Crystals of four elements: calculated mean nearest-neighbour distance and minimum direct gap

We calculated the mean nearest-neighbour distance and minimum direct gap of 11 crystals of four elements with PBE, using Quantum ESPRESSO 7.5, and the results are collected in the following table. Unlike the other columns, the mean atomic mass is determined by the formula alone and is not a result of the calculations.

```
crystal     structure  mean nearest-neighbour distance (Å)  mean atomic mass (u)  minimum direct gap (eV)
Zn4B3SbO10         Cm                                 1.58                    32                      3.0
HfSi2SnO8        Immm                                 1.86                    40                      2.3
Sr2ZrTiO6        Pmm2                                 2.09                    41                      2.9
BaSc2ZrO6         R32                                 2.07                    41                      3.1
ScInCu2O4       P-31m                                 1.93                    44                      1.3
KAs4IO6        P6/mmm                                 2.12                    47                      2.8
LaAl2BiO6        Imm2                                 2.02                    50                      3.2
MgCd2SnO4        Amm2                                 2.07                    54                      0.9
Sr2ZrHfO6      P4/mcc                                 2.20                    54                      3.9
Y2ZrHgO6       P2_1/c                                 2.10                    57                      2.5
LiHf2BiO6      P4/mmm                                 2.21                    67                      2.5
```

The minimum direct gap ranges from 0.9 eV for MgCd2SnO4 to 3.9 eV for Sr2ZrHfO6. The mean nearest-neighbour distance and the minimum direct gap appear to be unrelated in this table.